### Band gaps of crystals that contain nitrogen

For 9 crystals that contain nitrogen, the band gaps were calculated with HSE06@PBE in GPAW 26.7.0, and the results are collected in the table. Before these calculations, the structures were relaxed with a different method, PBE. Unlike the other columns, the mean atomic mass is not calculated but taken from the formula of each crystal.

```
crystal        structure  mean atomic mass (u)  band gap (eV)
Al5Ga3N8              Cm                  28.5           4.41
Mg2SiSnN4            I-4                  31.4           3.22
MgZn3Si2Ge2N8         P1                  33.4           4.13
Ge3N4              Fd-3m                  39.1           3.10
Mg4Hf2SiSnN8          P1                  44.6           3.50
YAlInN3             Imm2                  45.5           2.25
Ge2SnN4               Pm                  45.7           2.11
BaSiN2              Cmce                  48.4           4.11
Zr5SnN8            F-43m                  49.1           2.05
```

The largest band gap in the table belongs to Al5Ga3N8 (4.41 eV), the smallest to Zr5SnN8 (2.05 eV). As a rule, a higher mean atomic mass goes with a smaller band gap, though the pattern is not strict. One counterexample is BaSiN2, whose mean atomic mass of 48.4 u is higher than that of Ge3N4 (39.1 u), although its band gap, 4.11 eV, is larger than the 3.10 eV of Ge3N4. For BaSiN2 the mean atomic mass is 48.4 u and for Zr5SnN8 it is 49.1 u, almost the same. Their band gap, at 4.11 eV and 2.05 eV, is clearly different.